Computed maximum gap near the Fermi level and maximum atomic spin moment across point defects in crystals that contain strontium

The calculations used HSE06 in VASP and cover 10 point defects in crystals that contain strontium. For each, the table gives the maximum gap near the Fermi level and maximum atomic spin moment. The geometries come from an earlier relaxation with PBE.

| crystal | crystal structure | defect | max. gap near the Fermi level (eV) | max. spin moment of an atom (μB) |
|---|---|---|---|---|
| Sr2MnO4 | I4/mmm | Cu interstitial, cell of 29 atoms | 0.473 | 3.49 |
| SrTiO3 | cubic perovskite | 25% V | 1.115 | 0.96 |
| Sr3Ti2O7 | I4/mmm | Ti vacancy, cell of 23 atoms | 1.257 | 0.75 |
| SrC2 | I4/mmm | C vacancy, cell of 23 atoms | 1.234 | 0.73 |
| SrMg2FeH8 | P-3m1 | H vacancy (next to 1 Fe), cell of 35 atoms | 2.259 | 0.65 |
| SrZrO3 | cubic perovskite | 16.7% N | 2.314 | 0.57 |
| SrWO4 | I4_1/a | W vacancy, cell of 23 atoms | 2.480 | 0.48 |
| SrCaW2O8 | I-4 | Ta-doped, cell of 24 atoms | 4.679 | 0.34 |
| SrMgF4 | Cmc2_1 | Na-doped, cell of 24 atoms | 8.230 | 0.27 |
| SrS | rock salt | Cl-doped, cell of 32 atoms | 3.118 | 0.02 |

Across the table, the maximum gap near the Fermi level spans from 0.473 eV for the Cu interstitial in Sr2MnO4 up to 8.230 eV for Na-doped SrMgF4. Crystals with a larger maximum atomic spin moment tend to have a smaller maximum gap near the Fermi level. A departure from this pattern appears for the Ti vacancy in Sr3Ti2O7 and the C vacancy in SrC2. The maximum atomic spin moment is larger for the Ti vacancy in Sr3Ti2O7 (0.75 μB) than for the C vacancy in SrC2 (0.73 μB), yet the maximum gap near the Fermi level is larger for the Ti vacancy in Sr3Ti2O7 (1.257 eV) than for the C vacancy in SrC2 (1.234 eV).